Computed band gap on the k-point mesh and net spin moment per atom for crystals that contain fluorine

The band gap on the k-point mesh and net spin moment per atom reported here for 9 crystals that contain fluorine are calculated values. They were obtained with VASP, using r2SCAN. All calculations were performed on structures previously relaxed with PBE+U. Gaps under 0.1 eV are given as zero. The column for the mean atomic mass contains no calculated results, since this quantity is determined by the formula.

| crystal | structure | gap on the k-point mesh (eV) | mean atomic mass (u) | net moment per atom (μB) |
|---|---|---|---|---|
| RbBe3FeF9 | P1 | 1.29 | 24.24 | 0.29 |
| LiMn2F5 | Cmcm | 3.18 | 26.48 | 0.00 |
| MnAs2F12 | I-42d | 3.40 | 28.85 | 0.33 |
| FeCuF4 | Pbcn | 0.00 | 32.56 | 0.00 |
| CsMgVF6 | Imma | 0.93 | 35.79 | 0.22 |
| ZnFeAgF6 | P321 | 0.97 | 38.12 | 0.18 |
| Li2FeAg3F8 | R-3m | 1.62 | 38.95 | 0.36 |
| CrAg5F8 | R-3m | 1.12 | 53.10 | 0.21 |
| Cs2VO3F | Pnma | 3.89 | 54.82 | 0.00 |

Within this set, the net spin moments per atom and mean atomic masses show no evident correlation.